Results for films that contain cobalt: density of states near the Fermi level and work function

The following table gives the density of states near the Fermi level and work function for 8 films that contain cobalt. The values are results of PBE calculations run in CP2K. Structural relaxation had been performed separately, with PBEsol, before the values reported here were computed.

```
crystal         crystal structure                     film  DOS within 0.2 eV of the Fermi level (states/eV per atom)  work function (eV)
TiAlCoIr(110)                   –   8 Å, Ti at the surface                                                      0.783               4.673
CoNi2Mo3(110)                   –  11 Å, Co at the surface                                                      0.887               3.596
CoNiO2(11-20)                R-3m                    4.2 Å                                                      0.978               4.479
Co2PtSi6(001)                Immm                   22.8 Å                                                      0.343               4.872
FeCo2Si(110)              Heusler                    3.9 Å                                                      0.785               4.494
CoCuSi4(11-20)               R-3m                    5.8 Å                                                      0.511               5.025
CoNiGe2(010)               Pmn2_1                   15.8 Å                                                      0.661               4.637
Al2CoPt(010)               Pmc2_1                   10.3 Å                                                      0.767               4.904
```

As a rule, though not without exceptions, a larger work function is accompanied by a lower density of states near the Fermi level. Against this tendency, TiAlCoIr(110) has a larger work function than CoNiGe2(010) (4.673 eV and 4.637 eV) but a higher density of states near the Fermi level (0.783 states/eV per atom and 0.661 states/eV per atom).